**Point defects in crystals that contain zirconium and their calculated substitution energy, change in volume per atom and distance to the site's neighbours**

Calculations with PET-OMat-S in UPET 0.3.1 yielded the substitution energy, change in volume per atom and distance to the site's neighbours of 12 point defects in crystals that contain zirconium, which are listed below.

```json
[
  {"crystal": "ZrTi3N4", "crystal structure": "Cmmm", "defect": "V-doped, cell of 32 atoms", "substitution energy (eV)": 1.28, "change in volume (%)": -1.85, "mean distance to neighbours (Å)": 2.1527},
  {"crystal": "Zr2TaC2N", "crystal structure": "I4/mmm", "defect": "W-doped, cell of 30 atoms", "substitution energy (eV)": 2.19, "change in volume (%)": -1.40, "mean distance to neighbours (Å)": 2.2454},
  {"crystal": "Zr3HfO8", "crystal structure": "Amm2", "defect": "Nb-doped, cell of 24 atoms", "substitution energy (eV)": 3.48, "change in volume (%)": -1.28, "mean distance to neighbours (Å)": 2.0086},
  {"crystal": "ZrPtGe", "crystal structure": "half-Heusler", "defect": "Ti-doped, cell of 24 atoms", "substitution energy (eV)": 0.53, "change in volume (%)": -1.23, "mean distance to neighbours (Å)": 2.6056},
  {"crystal": "Zr2Hf3N5", "crystal structure": "R-3m", "defect": "Ta-doped, cell of 30 atoms", "substitution energy (eV)": 1.77, "change in volume (%)": -0.88, "mean distance to neighbours (Å)": 2.2540},
  {"crystal": "Zr2Al4C5", "crystal structure": "R-3m", "defect": "Sc-doped, cell of 33 atoms", "substitution energy (eV)": 0.59, "change in volume (%)": -0.21, "mean distance to neighbours (Å)": 2.3878},
  {"crystal": "ZrTi2N3", "crystal structure": "P-3m1", "defect": "Fe-doped, cell of 24 atoms", "substitution energy (eV)": 3.82, "change in volume (%)": -0.02, "mean distance to neighbours (Å)": 2.2040},
  {"crystal": "ZrGaCo2", "crystal structure": "Heusler", "defect": "Al-doped, cell of 32 atoms", "substitution energy (eV)": -0.34, "change in volume (%)": 0.00, "mean distance to neighbours (Å)": 2.6118},
  {"crystal": "Zr2AuIrSn2", "crystal structure": "R3m", "defect": "Ru-doped, cell of 24 atoms", "substitution energy (eV)": 1.04, "change in volume (%)": 0.11, "mean distance to neighbours (Å)": 2.7259},
  {"crystal": "ZrTi3Si4", "crystal structure": "Cmc2_1", "defect": "As-doped, cell of 32 atoms", "substitution energy (eV)": 0.45, "change in volume (%)": 0.40, "mean distance to neighbours (Å)": 2.6417},
  {"crystal": "ZrHfO4", "crystal structure": "P2_1", "defect": "Y-doped, cell of 24 atoms", "substitution energy (eV)": 2.16, "change in volume (%)": 1.63, "mean distance to neighbours (Å)": 2.2837},
  {"crystal": "Zr2Ti2Si3Ge", "crystal structure": "Pm", "defect": "Sb-doped, cell of 32 atoms", "substitution energy (eV)": 1.35, "change in volume (%)": 2.03, "mean distance to neighbours (Å)": 2.8308}
]
```

The substitution energy ranges from -0.34 eV for Al-doped ZrGaCo2 to 3.82 eV for Fe-doped ZrTi2N3. For most of the crystals, a higher substitution energy goes together with a smaller distance to the site's neighbours. One departure from the trend involves Sb-doped Zr2Ti2Si3Ge and Ti-doped ZrPtGe: Sb-doped Zr2Ti2Si3Ge has the higher substitution energy of the two (1.35 eV versus 0.53 eV) but the larger distance to the site's neighbours (2.8308 Å versus 2.6056 Å). The trend is also broken by Y-doped ZrHfO4 relative to V-doped ZrTi3N4: despite a higher substitution energy (2.16 eV versus 1.28 eV), Y-doped ZrHfO4 shows a distance to the site's neighbours of 2.2837 Å, which is larger than the 2.1527 Å of V-doped ZrTi3N4. The 3 crystals that contain hafnium have a mean substitution energy of 2.47 eV, compared with 1.21 eV for the remainder.

Only neutral defects are treated, and their energies are referenced to the pure elements, with which atoms are exchanged.